## Calculated lattice parameter c, mean nearest-neighbour distance and density of crystals of space group Pnnm that contain sulfur

This table holds calculated lattice parameter c, mean nearest-neighbour distance and density for 7 crystals of space group Pnnm that contain sulfur. I ran the calculations in SevenNet 0.13.0 at the SevenNet-l3i5 level.

```
crystal  c (Å)  mean nearest-neighbour distance (Å)  density (g/cm³)
MnS2     3.268                                 2.27              4.6
FeS2     3.392                                 2.23              4.9
RhS2     3.668                                 2.29              5.6
OsS2     3.571                                 2.34              9.0
RuS2     3.590                                 2.28              5.9
La4S3N2  4.074                                 2.58              5.2
GaS      3.697                                 2.34              3.6
```

The mean nearest-neighbour distance tends to grow with the lattice parameter c, with some exceptions. I note RhS2 and OsS2 as one departure from the rule. The lattice parameter c of RhS2 (3.668 Å) is larger than that of OsS2 (3.571 Å), and still its mean nearest-neighbour distance, 2.29 Å, is smaller than 2.34 Å. In this table the largest mean nearest-neighbour distance belongs to La4S3N2, with 2.58 Å, and the smallest mean nearest-neighbour distance to FeS2, with 2.23 Å.